# Band gaps of crystals of space group R-3m

For 8 crystals of space group R-3m, the band gaps were calculated with HSE06@PBE, using GPAW, and are listed in the table. The structures used here come from an earlier relaxation with r2SCAN. The mean atomic mass is not a result of the calculations. It follows directly from the formula.

```
crystal   mean atomic mass (u)  band gap (eV)
K2CaC2O6                 21.66            6.5
NaNbN2                   35.98            2.1
LuOF                     69.99            7.0
CsICl2                   82.68            3.3
CsPt2S3                 103.21            2.2
CsPt2Se3                126.66            1.8
LaTlTe2                 149.62            1.4
CsPt2Te3                150.98            1.1
```

On the whole, the mean atomic mass and the band gap move in opposite directions: a higher mean atomic mass mostly goes with a smaller band gap. The trend does not hold for CsICl2 and NaNbN2. Although CsICl2 has a higher mean atomic mass (82.68 u versus 35.98 u), its band gap is larger, at 3.3 eV compared with 2.1 eV. On average, the band gap is 1.7 eV for the 3 crystals that contain platinum, and 4.1 eV for the rest.